This table covers 8 crystals that contain vanadium. For each of them it gives the density and longitudinal speed of sound. The values come from LDA calculations run in GPAW.

```
crystal  structure  density (g/cm³)  longitudinal speed of sound (km/s)
VO2       fluorite            5.466                                 9.2
VGa         P4/mmm            7.582                                 5.9
TaVF            Cm           10.760                                 4.9
ZrVC2       P4/mmm            6.528                                 9.0
Lu2VPO8      I-4m2            6.631                                 6.2
VIr         P4/mmm           15.346                                 5.7
LuYV2O8      I-4m2            5.504                                 6.5
VRu      CsCl type            9.856                                 6.4
```

Where the longitudinal speed of sound is higher, the density is mostly lower. Compare ZrVC2 with LuYV2O8. ZrVC2 has the higher longitudinal speed of sound of the two, 9.0 km/s against 6.5 km/s. Its density is still higher, 6.528 g/cm³ against 5.504 g/cm³. This pair is an exception.